## Calculated maximum atomic spin moment and density of crystals that contain rhodium

This table gives the maximum atomic spin moment and density of 14 crystals that contain rhodium, as obtained from PBEsol calculations carried out in Quantum ESPRESSO.

```json
[
  {"crystal": "Ca4RhIrO8 (C2/m)", "max. spin moment of an atom (μB)": 0.47, "density (g/cm³)": 5.611},
  {"crystal": "FeCuRh4S8 (F-43m)", "max. spin moment of an atom (μB)": 2.62, "density (g/cm³)": 5.703},
  {"crystal": "MnRh2O4 (spinel)", "max. spin moment of an atom (μB)": 3.72, "density (g/cm³)": 6.909},
  {"crystal": "CuRh2O4 (spinel)", "max. spin moment of an atom (μB)": 0.23, "density (g/cm³)": 7.264},
  {"crystal": "Rh3O4 (Fd-3m)", "max. spin moment of an atom (μB)": 1.20, "density (g/cm³)": 7.737},
  {"crystal": "Mn2GaRh (P4/mmm)", "max. spin moment of an atom (μB)": 3.27, "density (g/cm³)": 8.696},
  {"crystal": "Fe3RhN (Pm-3m)", "max. spin moment of an atom (μB)": 2.29, "density (g/cm³)": 8.755},
  {"crystal": "Fe4Rh (R-3m)", "max. spin moment of an atom (μB)": 2.69, "density (g/cm³)": 9.024},
  {"crystal": "Fe2CoRh (Heusler)", "max. spin moment of an atom (μB)": 2.99, "density (g/cm³)": 9.378},
  {"crystal": "FeNi2Rh (F-43m)", "max. spin moment of an atom (μB)": 2.92, "density (g/cm³)": 9.779},
  {"crystal": "MnRh (CsCl type)", "max. spin moment of an atom (μB)": 3.38, "density (g/cm³)": 9.815},
  {"crystal": "Co2NiRh (P3m1)", "max. spin moment of an atom (μB)": 1.83, "density (g/cm³)": 10.151},
  {"crystal": "Co3Rh (P-6m2)", "max. spin moment of an atom (μB)": 1.83, "density (g/cm³)": 10.155},
  {"crystal": "AgRh (P4/mmm)", "max. spin moment of an atom (μB)": 0.57, "density (g/cm³)": 11.590}
]
```

For these crystals, the density and the maximum atomic spin moment appear to vary independently of each other.